15 strontium-doped crystals listed. Their density of states near the Fermi level and substitution energy were calculated with r2SCAN, run in VASP.

```
crystal    crystal structure                      defect  DOS within 0.4 eV of the Fermi level (states/eV per atom)  substitution energy (eV)
Th5Bi3              P6_3/mcm  Sr-doped, cell of 32 atoms                                                        1.1                      0.15
Rb                       bcc  Sr-doped, cell of 32 atoms                                                        0.9                      0.51
La5Pb3              P6_3/mcm  Sr-doped, cell of 32 atoms                                                        0.8                      0.13
ThPt2            cubic Laves  Sr-doped, cell of 24 atoms                                                        0.6                      0.20
LaSn3             Cu3Au type  Sr-doped, cell of 32 atoms                                                        0.5                      0.85
BaPd2As2              I4/mmm  Sr-doped, cell of 25 atoms                                                        0.4                     -0.01
LaSi2               I4_1/amd  Sr-doped, cell of 30 atoms                                                        0.4                      0.86
MoN                 P6_3/mmc  Sr-doped, cell of 32 atoms                                                        0.4                      1.65
Ba5Al5Pb               P-6m2  Sr-doped, cell of 33 atoms                                                        0.4                     -0.04
RbIn2Au4              I4/mcm  Sr-doped, cell of 28 atoms                                                        0.3                     -1.19
BaNb4O6               P4/mmm  Sr-doped, cell of 44 atoms                                                        0.2                      0.30
ThSc3As4               Pm-3m  Sr-doped, cell of 32 atoms                                                        0.2                      0.89
CaSi2                   R-3m  Sr-doped, cell of 24 atoms                                                        0.1                      0.14
LaB6                   Pm-3m  Sr-doped, cell of 56 atoms                                                        0.1                      0.74
CsRbSb2O6              Fm-3m  Sr-doped, cell of 40 atoms                                                        0.0                     -5.24
```

Sr-doped Th5Bi3 has the highest density of states near the Fermi level in the table, 1.1 states/eV per atom. Sr-doped CsRbSb2O6 has the lowest, 0.0 states/eV per atom. Sorting by substitution energy says little about density of states near the Fermi level here.